## Calculated band gap, bulk modulus, transverse speed of sound and mean nearest-neighbour distance of crystals that contain silver

This report covers 14 crystals that contain silver. For each of them I calculated the band gap, bulk modulus, transverse speed of sound and mean nearest-neighbour distance with AM05 in SIESTA, and the table gives the values.

| crystal | band gap (eV) | bulk modulus (GPa) | transverse speed of sound (km/s) | mean nearest-neighbour distance (Å) |
|---|---|---|---|---|
| TaAg2SbO6 (R-3) | 1.35 | 179 | 2.885 | 2.06 |
| LiAg7 (Fm-3m) | 0.00 | 99 | 1.979 | 2.86 |
| InAg3 (Cu3Au type) | 0.00 | 96 | 1.636 | 2.95 |
| ScAg (CsCl type) | 0.00 | 94 | 2.340 | 2.93 |
| Cu3AgO2 (R-3m) | 0.67 | 93 | 1.118 | 1.90 |
| AgAu3O2 (R-3m) | 0.75 | 87 | 0.917 | 2.08 |
| MgAg (CsCl type) | 0.00 | 71 | 2.402 | 2.85 |
| InCd2AgSe4 (I-42m) | 0.25 | 54 | 1.607 | 2.63 |
| Cu3AgBr4 (P-43m) | 0.84 | 42 | 0.959 | 2.49 |
| Mg2GaAgTe4 (I-42m) | 1.22 | 39 | 1.670 | 2.70 |
| CuAgBr2 (P-4m2) | 0.77 | 38 | 0.943 | 2.52 |
| CuAg3Br4 (P-43m) | 0.91 | 34 | 0.881 | 2.55 |
| NaGa2AgTe4 (I-4) | 0.75 | 33 | 1.426 | 2.71 |
| AgBr (zinc blende) | 1.35 | 32 | 0.896 | 2.70 |

TaAg2SbO6 comes out with the highest transverse speed of sound in the table, 2.885 km/s, while the lowest transverse speed of sound, 0.881 km/s, belongs to CuAg3Br4. Broadly, a crystal with a higher transverse speed of sound also has a higher bulk modulus in these results. The trend does not hold for MgAg and InAg3. Although the transverse speed of sound of MgAg is higher (2.402 km/s compared with 1.636 km/s), its bulk modulus of 71 GPa is lower than the 96 GPa of InAg3. I see a further case with Mg2GaAgTe4 and Cu3AgO2: Mg2GaAgTe4 has the higher transverse speed of sound (1.670 km/s, compared with 1.118 km/s for Cu3AgO2), but its bulk modulus is lower, at 39 GPa against 93 GPa. I split the table: the mean transverse speed of sound is 0.920 km/s for the 4 crystals that contain bromine and 1.798 km/s for the remaining ones.